### Films with (010) faces and their calculated maximum atomic spin moment and density of states near the Fermi level

Below are the maximum atomic spin moment and density of states near the Fermi level of 7 films with (010) faces. All values were calculated at the PBEsol level with VASP 6.6.1.

| crystal | crystal structure | film | max. spin moment of an atom (μB) | DOS within 0.2 eV of the Fermi level (states/eV per atom) |
|---|---|---|---|---|
| Fe3CoNiPd(010) | Cm | 5.4 Å | 3.0 | 1.1 |
| MnCrAs2(010) | – | 12 Å, Cr at the surface | 2.8 | 0.7 |
| FeCo(010) | Cmme | 7.9 Å | 2.7 | 1.1 |
| FeCoB(010) | Ima2 | 10.0 Å | 2.6 | 0.9 |
| VGeSn(010) | Fdd2 | 11.2 Å | 1.7 | 0.9 |
| ZrVSe4(010) | Pc | 6.3 Å | 1.0 | 0.5 |
| TiVO4(010) | Pc | 4.6 Å | 0.9 | 0.3 |

As a rule, though not without exceptions, a larger maximum atomic spin moment goes together with a higher density of states near the Fermi level in this table. An exception is MnCrAs2(010): its maximum atomic spin moment (2.8 μB) is larger than that of FeCoB(010) (2.6 μB), yet its density of states near the Fermi level (0.7 states/eV per atom) is lower than that of FeCoB(010) (0.9 states/eV per atom).

Averaged over the 3 crystals that contain vanadium, the maximum atomic spin moment is 1.2 μB. For the rest of the table the mean is 2.8 μB. Of the crystals listed, Fe3CoNiPd(010) has the largest maximum atomic spin moment, at 3.0 μB, while TiVO4(010) has the smallest, at 0.9 μB.